## Table of transverse speed of sound, shear modulus and formation energy for crystals that contain lithium

The transverse speed of sound, shear modulus and formation energy of 13 crystals that contain lithium were calculated with PET-MAD-S 1.6 in UPET 0.3.1 and are tabulated below. The mean atomic mass follows directly from the composition and is not a result of the calculations.

| crystal | transverse speed of sound (km/s) | shear modulus (GPa) | mean atomic mass (u) | formation energy (eV/atom) |
|---|---|---|---|---|
| Li4Zn4SbP3 (P-43m) | 3.4 | 47.3 | 42.0 | -0.577 |
| Li4PH (I4_1/a) | 4.4 | 22.3 | 10.0 | -0.587 |
| LiInSe2 (P3m1) | 1.7 | 13.3 | 69.9 | -0.973 |
| LiSbTe2 (R-3m) | 1.9 | 20.0 | 96.0 | -0.513 |
| LiY2Zn8In (Pmmm) | 2.4 | 35.1 | 68.6 | -0.347 |
| Li2In2Ag (R3m) | 1.7 | 17.0 | 70.3 | -0.281 |
| Na5Li (P-3m1) | 1.8 | 3.2 | 20.3 | 0.020 |
| LiAsSe2 (P4/mmm) | 2.5 | 30.8 | 60.0 | -0.486 |
| Li4BrN (R-3m) | 3.5 | 29.3 | 20.3 | -0.937 |
| LiSbTe2 (P-3m1) | 1.7 | 17.0 | 96.0 | -0.510 |
| Li3SI (R3) | 2.2 | 13.9 | 36.0 | -1.448 |
| Li2Al3Ag3 (Pmmn) | 2.3 | 27.6 | 52.3 | -0.131 |
| LiZn5 (P-62m) | 2.5 | 42.1 | 55.6 | -0.150 |

A higher transverse speed of sound tends to go with a higher shear modulus. The tendency does not hold for Li4PH and LiY2Zn8In: the transverse speed of sound of Li4PH is higher (4.4 km/s against 2.4 km/s), while its shear modulus is lower (22.3 GPa against 35.1 GPa). The tendency likewise fails for Li4BrN and LiZn5, since Li4BrN combines the higher transverse speed of sound, 3.5 km/s against 2.5 km/s, with a lower shear modulus, 29.3 GPa against 42.1 GPa. Li4Zn4SbP3 has the highest shear modulus in the table, at 47.3 GPa, and Na5Li the lowest, at 3.2 GPa. The mean shear modulus is 41.5 GPa for the 3 crystals that contain zinc and 19.4 GPa for the remainder.